Calculated formation energy, density and mean nearest-neighbour distance for crystals that contain niobium

Using VASP and PBE, the formation energy, density and mean nearest-neighbour distance were calculated for 10 crystals that contain niobium, as listed in the table below.

| crystal | formation energy (eV/atom) | density (g/cm³) | mean nearest-neighbour distance (Å) |
|---|---|---|---|
| TaNb (CsCl type) | 0.0001 | 12.49 | 2.870 |
| TaNbN2 (P31m) | -1.1849 | 10.85 | 2.091 |
| TaNb2C3 (C2/c) | -0.6319 | 9.91 | 2.233 |
| HfNbSi (Pnma) | -0.7257 | 9.35 | 2.654 |
| CaNb2Pb3O9 (P-3m1) | -2.1532 | 7.19 | 2.122 |
| TiNbCN (Pmm2) | -0.6431 | 6.32 | 2.221 |
| HfTi2NbO8 (C2/m) | -3.0347 | 5.93 | 2.007 |
| NbV2MoO8 (Cmmm) | -2.3180 | 5.33 | 1.970 |
| Nb3S2O2 (Pm) | -1.5066 | 5.26 | 2.241 |
| TiNb2Al8 (C2/m) | -0.3419 | 4.19 | 2.727 |

Crystals with a higher formation energy mostly have a larger mean nearest-neighbour distance as well. It does not hold for TaNb2C3 and HfNbSi. Here the crystal with the higher formation energy, TaNb2C3 (-0.6319 eV/atom against -0.7257 eV/atom), is also the one whose mean nearest-neighbour distance is smaller (2.233 Å against 2.654 Å). The largest mean nearest-neighbour distance belongs to TaNb, and the smallest to NbV2MoO8.